For each of 9 copper-doped crystals, the table gives the maximum gap near the Fermi level and maximum atomic spin moment as calculated with PBEsol in GPAW.

| crystal | crystal structure | defect | max. gap near the Fermi level (eV) | max. spin moment of an atom (μB) |
|---|---|---|---|---|
| ZrO2 | P4_2/nmc | Cu-doped, cell of 24 atoms | 3.0 | 0.3 |
| MgSiN2 | P3m1 | Cu-doped, cell of 36 atoms | 0.9 | 0.4 |
| MgF2 | P4_2/mnm | Cu-doped, cell of 24 atoms | 4.0 | 0.7 |
| Cs3ZnBr5 | I4/mcm | Cu-doped, cell of 36 atoms | 3.4 | 0.4 |
| KMnF3 | cubic perovskite | Cu-doped, cell of 40 atoms | 1.7 | 4.4 |
| Ag5IO6 | R-3c | Cu-doped, cell of 24 atoms | 0.2 | 0.0 |
| CaMgSi2O6 | C2/c | Cu-doped, cell of 40 atoms | 3.2 | 0.7 |
| Mn3Zn2O8 | P6_3mc | Cu-doped, cell of 26 atoms | 0.3 | 2.7 |
| ZrHfO4 | I4_1/a | Cu-doped, cell of 24 atoms | 3.1 | 0.3 |

At 4.0 eV, the maximum gap near the Fermi level of Cu-doped MgF2 is the largest in the table. The maximum gap near the Fermi level of Cu-doped Ag5IO6, at 0.2 eV, is the smallest. No clear pattern links the maximum gap near the Fermi level to the maximum atomic spin moment in these data.